## Table of volume per atom and density for crystals that contain arsenic

Below are the volume per atom and density of 11 crystals that contain arsenic, all calculated with optB88-vdW using VASP 6.6.1.

| crystal | structure | volume per atom (Å³) | density (g/cm³) |
|---|---|---|---|
| AlB2AsP2 | I-4m2 | 15.36 | 3.3 |
| GaAs | zinc blende | 23.65 | 5.1 |
| TiAlAs | Fdd2 | 16.08 | 5.2 |
| GaAlAs2 | P-4m2 | 23.56 | 4.3 |
| GaInSbAs | P3m1 | 29.66 | 5.3 |
| TaAs | I4_1md | 17.74 | 12.0 |
| In3SbAs2 | Imm2 | 31.64 | 5.4 |
| AlAs | zinc blende | 23.45 | 3.6 |
| Ga2AsN | P3m1 | 17.30 | 5.5 |
| MgSiAsP | I2_12_12_1 | 22.48 | 2.9 |
| ZnInAsSe | R3m | 26.68 | 5.2 |

Of the crystals in the table, In3SbAs2 has the largest volume per atom, at 31.64 Å³, and AlB2AsP2 has the smallest volume per atom, at 15.36 Å³. I see no clear connection between the volume per atom and the density of these crystals. The density follows from two numbers: the mean atomic mass in u and the volume per atom in Å³. Their ratio, times 1.6605, is the density in g/cm³.